**Crystals of space group P3m1: density of states near the Fermi level and formation energy**

Below are density of states near the Fermi level and formation energy of 14 crystals of space group P3m1, calculated with rev-vdW-DF2 using Quantum ESPRESSO. Whether every crystal here can actually be made is not something these calculations tell you. Some are purely hypothetical.

| crystal | DOS within 0.2 eV of the Fermi level (states/eV per atom) | formation energy (eV/atom) |
|---|---|---|
| Si4Ge2PbC3 | 0.2 | 0.1232 |
| PtMoSnS6 | 0.2 | -0.5129 |
| Si3SnC2 | 0.3 | 0.0861 |
| ZrWSe4 | 0.3 | -0.7576 |
| Pb3SeC | 0.4 | 0.4722 |
| NbSnSe2S2 | 0.4 | -0.6537 |
| PtMoTe3Se | 0.4 | -0.1694 |
| Hf2TeS3 | 0.4 | -1.2999 |
| TaWTeS3 | 0.5 | -0.8346 |
| Ta2Ge2SnC | 0.5 | 0.3424 |
| ReWTe2Se2 | 0.6 | -0.0644 |
| MoPbSe4 | 0.7 | -0.1087 |
| TaSnTe3Se | 0.8 | -0.1613 |
| TaNbTe3S | 1.1 | -0.5514 |

The highest formation energy belongs to Pb3SeC (0.4722 eV/atom) and the lowest to Hf2TeS3 (-1.2999 eV/atom). I see no consistent link between the formation energy and the density of states near the Fermi level in these data.